Overview of volume per atom, net spin moment per atom and density in crystals that contain niobium

Values of volume per atom, net spin moment per atom and density were calculated for 7 crystals that contain niobium using PBEsol in GPAW and are tabulated here.

```
crystal     structure  volume per atom (Å³)  net moment per atom (μB)  density (g/cm³)
NbCrAs2Cl2       P2/m                  19.0                      0.00            5.336
Hf2TiNbO8        Pmmm                  11.8                      0.03            7.315
TaNbCo4         F-43m                  12.3                      0.12           11.495
Nb3VSe6        P6_322                  19.3                      0.20            6.896
Nb5CrGa2        P-4m2                  16.0                      0.20            8.487
BaNbMnP2        I-4m2                  20.1                      0.35            5.723
NbCo2       CdI2 type                  12.9                      0.89            9.018
```

Across the table, BaNbMnP2 is at the top end of the volume per atom range with 20.1 Å³, and Hf2TiNbO8 is at the bottom end with 11.8 Å³. Crystals with a larger volume per atom tend to have a lower density, though not without exception. One exception is NbCo2 compared with Hf2TiNbO8. Its volume per atom of 12.9 Å³ exceeds the 11.8 Å³ of Hf2TiNbO8, while its density of 9.018 g/cm³ is higher than the 7.315 g/cm³ of Hf2TiNbO8. NbCo2 has the larger volume per atom of the two and is still denser than Hf2TiNbO8. Its atoms are heavier on average (70 u against 52 u), and this accounts for the difference.